Crystals of space group I-4m2 that contain nickel: calculated lattice parameter a, elastic constant C11 and transverse speed of sound

Here I collect 12 crystals of space group I-4m2 that contain nickel and give their lattice parameter a, elastic constant C11 and transverse speed of sound, each calculated with MACE-MPA-0 using MACE.

| crystal | a (Å) | C11 (GPa) | transverse speed of sound (km/s) |
|---|---|---|---|
| ZrCoNiSi2 | 3.75 | 281.50 | 3.82 |
| ZrNiRuSi2 | 3.83 | 273.38 | 3.47 |
| FeCoNi2 | 3.55 | 254.30 | 3.31 |
| MnFeNi2 | 3.56 | 247.79 | 3.26 |
| Li2NiAuO4 | 4.30 | 214.51 | 2.95 |
| ZrNiPtSi2 | 3.81 | 235.97 | 2.88 |
| SrTiNiAs2 | 3.96 | 125.65 | 2.27 |
| SrVNiAs2 | 3.96 | 106.56 | 2.19 |
| NiPtSi | 3.91 | 238.47 | 2.14 |
| SrTaNiAs2 | 3.97 | 112.85 | 1.79 |
| SmGa2FeNi | 4.14 | 110.53 | 1.75 |
| SmFeNiSn2 | 4.30 | 97.91 | 1.24 |

On the whole, the elastic constant C11 is higher where the transverse speed of sound is higher, though not in every case. The tendency does not hold for Li2NiAuO4 and NiPtSi. The transverse speed of sound of Li2NiAuO4 is 2.95 km/s and that of NiPtSi is 2.14 km/s, but the elastic constant C11 of Li2NiAuO4, 214.51 GPa, is lower than the 238.47 GPa of NiPtSi. Comparing SrVNiAs2 with SrTaNiAs2 gives another exception. With 2.19 km/s against 1.79 km/s, the transverse speed of sound of SrVNiAs2 is higher, whereas its elastic constant C11 is lower: 106.56 GPa against 112.85 GPa. The mean transverse speed of sound is 3.39 km/s for the 3 crystals that contain zirconium and 2.32 km/s for all other crystals here.